Band gaps of crystals that contain germanium

Here are 12 crystals that contain germanium with their band gaps. The values come from PBEsol0 calculations run in PySCF. These runs start from structures that r2SCAN had already relaxed. No calculation is behind the mean atomic mass. It is read off the formula.

\begin{tabular}{lrr}
\hline
crystal & band gap (eV) & mean atomic mass (u) \\
\hline
SiGe3 (P3m1) & 1.2 & 61.49 \\
GeTe (R3m) & 1.3 & 100.11 \\
Ge2SnC3 (P3m1) & 1.4 & 50.00 \\
SiGe (P-6m2) & 1.5 & 50.36 \\
Si3Ge4Sn (Pmm2) & 1.5 & 61.69 \\
SiGe3 (P-4m2) & 1.5 & 61.49 \\
Si3Ge (P3m1) & 1.5 & 39.22 \\
Si5Ge3 (Amm2) & 1.6 & 44.79 \\
SiGe (zinc blende) & 1.7 & 50.36 \\
SiGe2C3 (P3m1) & 2.2 & 34.90 \\
TiGeO4 (Cmmm) & 3.4 & 30.75 \\
ZrGeO4 (Cmmm) & 3.5 & 37.98 \\
\hline
\end{tabular}

Band gap and mean atomic mass tend to move in opposite directions here. The crystals with a larger band gap mostly show a lower mean atomic mass. Compare SiGe (zinc blende) and Si3Ge: SiGe (zinc blende) has a band gap of 1.7 eV and Si3Ge one of 1.5 eV, so SiGe (zinc blende) has the larger band gap. Its mean atomic mass is higher, though: 50.36 u for SiGe (zinc blende), 39.22 u for Si3Ge.